## Calculated band gaps for crystals that contain lead

This entry records band gaps of 7 crystals that contain lead. The values were calculated with r2SCAN, using VASP 6.6.1. The crystal structures had been relaxed with PBEsol beforehand. Unlike the other columns, the mean atomic mass followed directly from the formula.

| crystal | structure | band gap (eV) | mean atomic mass (u) |
|---|---|---|---|
| PbClF | P4/nmm | 3.935 | 87.2 |
| SrZr2PbO6 | Pmm2 | 3.857 | 57.3 |
| Ti2SnPb3O9 | Cmm2 | 2.649 | 65.3 |
| Rb2CdPbCl6 | P4/mmm | 1.504 | 70.3 |
| SnPb4Se5 | R-3m | 0.289 | 134.2 |
| Zn4Pb4Te5S3 | P3m1 | 0.000 | 114.0 |
| GePb4C3 | Amm2 | 0.000 | 117.2 |

On the whole, a higher mean atomic mass went with a smaller band gap in this table. The comparison of PbClF with Ti2SnPb3O9 ran the other way. With 87.2 u against 65.3 u, PbClF had the higher mean atomic mass, yet its band gap of 3.935 eV was larger than the 2.649 eV of Ti2SnPb3O9.